**Calculated effective electron mass, effective hole mass and band gap of crystals of space group Pmmm that contain oxygen**

Below are 10 crystals of space group Pmmm that contain oxygen. The effective electron mass, effective hole mass and band gap shown for them are PBEsol results from GPAW. Keep in mind that the mean atomic mass is not computed. It is fixed by the formula. These numbers do not show which crystals can actually be made. A few of them exist only on paper.

\begin{tabular}{lrrrr}
\hline
crystal & electron mass (mₑ) & mean atomic mass (u) & hole mass (mₑ) & band gap (eV) \\
\hline
Si3SnO8 & 0.35 & 27.6 & 1.4 & 3.058 \\
SrHfTiPbO6 & 0.71 & 61.7 & 0.5 & 2.240 \\
ZrHfGeSnO8 & 0.33 & 49.1 & 1.9 & 1.295 \\
SrSiGePbO6 & 0.22 & 49.2 & 0.6 & 0.399 \\
BaSrTiSnO6 & 0.40 & 48.8 & 1.1 & 2.711 \\
Si2SnPbO8 & 0.22 & 42.5 & 1.4 & 0.876 \\
Zr2HfGeO8 & 0.36 & 46.8 & 2.0 & 1.388 \\
HfSiGe2O8 & 0.34 & 40.0 & 1.8 & 1.514 \\
ZrHfTi6O16 & 0.98 & 33.9 & 2.3 & 1.985 \\
BaSrZrTiO6 & 0.58 & 46.0 & 1.3 & 2.288 \\
\hline
\end{tabular}

In the table, Si3SnO8 has the largest band gap. That value is 3.058 eV. At the other end sits SrSiGePbO6, with 0.399 eV. Now compare the band gap with the effective electron mass. Crystals whose band gap is larger mostly have a larger effective electron mass too. This is a tendency, not a strict rule. Si3SnO8 and ZrHfTi6O16 break the pattern. The band gap of Si3SnO8 is larger: 3.058 eV against 1.985 eV. But its effective electron mass is smaller: 0.35 mₑ against 0.98 mₑ. Here is another exception. BaSrTiSnO6 has the larger band gap, 2.711 eV against 2.240 eV for SrHfTiPbO6. Still, its effective electron mass is smaller: 0.40 mₑ against 0.71 mₑ. Now split the table. 4 crystals contain germanium. Their mean band gap is 1.149 eV. The others average 2.193 eV.